# Maximum shift of a host atom, outward shift of the neighbours and density of states near the Fermi level in sodium vacancies

For 10 sodium vacancies, maximum shift of a host atom, outward shift of the neighbours and density of states near the Fermi level were calculated with PBE, using VASP. The results are collected below.

| crystal | crystal structure | defect | max. shift of a host atom (Å) | mean outward shift of neighbours (Å) | DOS within 0.4 eV of the Fermi level (states/eV per atom) |
|---|---|---|---|---|---|
| NaCd3 | Fm-3m | Na vacancy, cell of 31 atoms | 0.324 | -0.3 | 0.33 |
| NaIn2 | P6/mmm | Na vacancy, cell of 35 atoms | 0.255 | -0.1 | 0.42 |
| NaLiAg6 | C2/m | Na vacancy, cell of 31 atoms | 0.105 | -0.1 | 0.27 |
| NaAlSi | Cmme | Na vacancy, −1% biaxial strain in the (110) plane, cell of 23 atoms | 0.131 | -0.1 | 0.19 |
| NaPt3B | P6/mmm | Na vacancy (14-fold site), cell of 29 atoms | 0.428 | -0.1 | 0.31 |
| Na2Re2AsP | P4mm | Na vacancy (next to 1 As, 4 Na, 4 P and 4 Re), +3% biaxial strain in the (001) plane, cell of 23 atoms | 0.103 | 0.0 | 0.64 |
| NaAu2 | cubic Laves | Na vacancy, cell of 23 atoms | 0.206 | 0.0 | 0.26 |
| NaAg2 | cubic Laves | Na vacancy, cell of 23 atoms | 0.171 | 0.0 | 0.29 |
| NaCuAs | P6_3/mmc | Na vacancy, cell of 23 atoms | 0.032 | 0.0 | 0.63 |
| NaCrN2 | I-42d | Na vacancy, cell of 31 atoms | 0.342 | 0.1 | 0.43 |

Compared crystal by crystal, outward shift of the neighbours and maximum shift of a host atom follow no recognizable pattern. The maximum shift of a host atom ranges from 0.032 Å for the Na vacancy in NaCuAs to 0.428 Å for the Na vacancy in NaPt3B.